### Volume per atom and density for crystals of four elements

Using UPET with PET-MAD-S 1.6, we calculated the volume per atom and density of 12 crystals of four elements, and the results are collected in the table. Only the formula is needed for the mean atomic mass, so it is not a result of the calculations.

```
crystal      structure  volume per atom (Å³)  density (g/cm³)  mean atomic mass (u)
Cs2SnPbI6         P4/m                48.363            4.646                 135.3
GaIn2BiSb2        Imm2                34.037            6.113                 125.3
KLiPdBr4          Pmmm                29.673            3.774                  67.4
MgCd2TeS2           Cc                27.387            4.455                  73.5
Al2In3SbAs4         Cm                27.367            4.975                  82.0
GaInSn4P2        P-6m2                24.128            6.205                  90.2
ZnAlAsSe           R3m                22.833            4.477                  61.6
AlPt2Ir2As        P4mm                15.569           15.581                 146.1
AlGaAg6F12        R-3m                13.904            5.804                  48.6
MgVAsO6             Cm                12.352            3.677                  27.4
Lu2YSc3O9         P3m1                11.980            6.632                  47.8
MgTiCu2O4         C2/m                11.347            4.816                  32.9
```

- Values of volume per atom range from 11.347 Å³ for MgTiCu2O4 up to 48.363 Å³ for Cs2SnPbI6.
- Sorting by mean atomic mass shows a tendency: the higher the mean atomic mass, the larger the volume per atom, with some departures.
- Consider AlPt2Ir2As and KLiPdBr4. Although the mean atomic mass of AlPt2Ir2As is higher (146.1 u against 67.4 u), its volume per atom is smaller: 15.569 Å³ against 29.673 Å³.
- Of the entries, 3 contain oxygen. Their mean volume per atom is 11.893 Å³, against 27.029 Å³ for the remainder.